## Calculated band gap and mean nearest-neighbour distance for films that contain indium

For 11 films that contain indium I calculated the band gap and mean nearest-neighbour distance with PBEsol, using Quantum ESPRESSO 7.5, and collected the results in the table below.

| crystal | crystal structure | film | band gap (eV) | mean nearest-neighbour distance (Å) |
|---|---|---|---|---|
| AlInCu2O4(10-10) | P-3m1 | 8.0 Å | 0.46 | 1.88 |
| InTe(110) | rock salt | 8.7 Å | 0.00 | 2.98 |
| Y2In(10-10) | P6_3/mmc | 18.5 Å | 0.00 | 3.12 |
| In2CuAu(10-10) | P-3m1 | 3.6 Å | 0.00 | 2.61 |
| InCuSe2(110) | I-42d | 4.1 Å | 1.31 | 2.42 |
| In3Ru(001) | P4_2/mnm | 10.9 Å | 0.00 | 2.66 |
| Sc2InN3(001) | Immm | 9.6 Å | 0.70 | 2.14 |
| YScInN3(110) | I4mm | 7.0 Å | 0.88 | 2.23 |
| Ga5In3Bi2N10(11-20) | – | 8 Å, Bi at the surface | 1.46 | 1.97 |
| Na3In2CoO6(010) | C2/m | 4.7 Å | 0.29 | 2.05 |
| Al7In2(311) | – | 11 Å, In at the surface | 0.00 | 2.83 |

Of all the entries, AlInCu2O4(10-10) has the smallest mean nearest-neighbour distance (1.88 Å), while Y2In(10-10) has the largest (3.12 Å). Looking down the columns, crystals with a larger band gap usually show a smaller mean nearest-neighbour distance. Compare InCuSe2(110) with AlInCu2O4(10-10). Although InCuSe2(110) has the larger band gap, 1.31 eV against 0.46 eV, its mean nearest-neighbour distance of 2.42 Å is larger than that of AlInCu2O4(10-10), 1.88 Å. Likewise, YScInN3(110) does not follow the pattern when compared with Na3In2CoO6(010). Its band gap is larger, at 0.88 eV against 0.29 eV, while its mean nearest-neighbour distance, at 2.23 Å, is larger than that of Na3In2CoO6(010), which is 2.05 Å.